The 7 crystals of two elements considered here were each calculated with PBEsol+D3(BJ), using GPAW, and their band gap, Debye temperature, mean nearest-neighbour distance and shear modulus are collected in the table.

| crystal | band gap (eV) | elastic Debye temperature (K) | mean nearest-neighbour distance (Å) | shear modulus (GPa) |
|---|---|---|---|---|
| GaSb (zinc blende) | 0.31 | 259 | 2.62 | 32 |
| Li2S (P6_3/mmc) | 2.81 | 538 | 2.27 | 27 |
| GaBi (zinc blende) | 0.00 | 181 | 2.71 | 22 |
| Li2S (Pnma) | 3.64 | 561 | 2.39 | 31 |
| GaN (zinc blende) | 1.66 | 596 | 1.96 | 99 |
| MgO (rock salt) | 4.89 | 957 | 2.09 | 136 |
| GaAs (wurtzite) | 0.60 | 328 | 2.44 | 42 |

In the majority of cases, the crystals of larger mean nearest-neighbour distance are those of lower Debye temperature. An exception is Li2S (Pnma). Its mean nearest-neighbour distance (2.39 Å) is larger than that of Li2S (P6_3/mmc) (2.27 Å), yet its Debye temperature, 561 K, is higher than the 538 K of Li2S (P6_3/mmc).